**Calculated values: change in volume per atom and distance to the site's neighbours of point defects in crystals that contain cadmium**

This table gives calculated change in volume per atom and distance to the site's neighbours for 9 point defects in crystals that contain cadmium. The calculations used PET-MAD-S 1.6+D3(BJ) and were run in UPET.

| crystal | crystal structure | defect | change in volume (%) | mean distance to neighbours (Å) |
|---|---|---|---|---|
| Cd6SeS5 | Cm | Zn-doped, cell of 36 atoms | −1.4 | 2.3923 |
| MgZn2CdSe4 | Pm | 25% Ga | 1.6 | 2.5052 |
| AlInCdO4 | R3m | Ga-doped, cell of 28 atoms | 1.0 | 1.9487 |
| CdHgSeS | R3m | Sb-doped, −3% biaxial strain in the (0001) plane, cell of 28 atoms | 2.3 | 2.6921 |
| MgZnCd2S4 | Pm | 6.25% Cl, −1.2% biaxial strain in the (001) plane | 1.2 | 2.6965 |
| CdSe | zinc blende | P-doped, cell of 32 atoms | −0.6 | 2.4751 |
| ZnCdO2 | Cm | 11.1% Ga | −2.3 | 1.8680 |
| Cd5HgS6 | Pm | Al-doped, cell of 24 atoms | −2.2 | 2.3019 |
| MgCd2Te3 | Imm2 | Ga-doped, cell of 30 atoms | −0.5 | 2.6644 |

As a rule, though with some exceptions, the distance to the site's neighbours is larger for crystals whose change in volume per atom is larger. Compared with Zn-doped Cd6SeS5, Ga-doped AlInCdO4 has a larger change in volume per atom (1.0 % versus −1.4 %) but a smaller distance to the site's neighbours (1.9487 Å versus 2.3923 Å), contrary to the general pattern. The largest distance to the site's neighbours belongs to MgZnCd2S4 with 6.25% Cl (2.6965 Å), the smallest to ZnCdO2 with 11.1% Ga (1.8680 Å). Separating the 3 crystals that contain magnesium from the rest gives mean distance to the site's neighbours values of 2.6220 Å and 2.2797 Å respectively.